We consider 15 crystals that contain oxygen. Their band gaps, given in the table, are results of revPBE+D3(BJ) calculations carried out in Quantum ESPRESSO. The geometries were not optimized anew: they had been relaxed beforehand with PBEsol. The mean atomic mass is given for reference. It is determined by the formula rather than by the calculations.

```
crystal	band gap (eV)	mean atomic mass (u)
SiO2 (P3_121)	6.1	20.0
SiO2 (P3_221)	6.1	20.0
SiO2 (rutile)	5.5	20.0
Si2N2O (Cmc2_1)	5.2	20.0
Mg2SiO4 (spinel)	5.2	20.1
Li2MgPbAsPO8 (P3)	4.5	34.2
Mg4Zn3O7 (R3m)	2.5	29.0
NaAgO (I4/mmm)	1.4	49.0
MgZn5O6 (C2)	1.2	37.3
MgZn4CdO6 (C2)	0.9	41.2
MgZn2Cd3O6 (C2)	0.5	49.0
MgZnCd4O6 (C2)	0.3	52.9
MgCd5O6 (C2)	0.3	56.9
GaInCd4O6 (P2/m)	0.0	60.8
Li3InO2 (Cmme)	0.0	27.9
```

The 5 crystals that contain silicon have a mean band gap of 5.6 eV, the others one of 1.2 eV. In most cases, the crystals whose mean atomic mass is higher are those whose band gap is smaller. The tendency does not hold in every case. Compare NaAgO and Li3InO2: the former has the higher mean atomic mass (49.0 u against 27.9 u), but its band gap is larger (1.4 eV against 0.0 eV).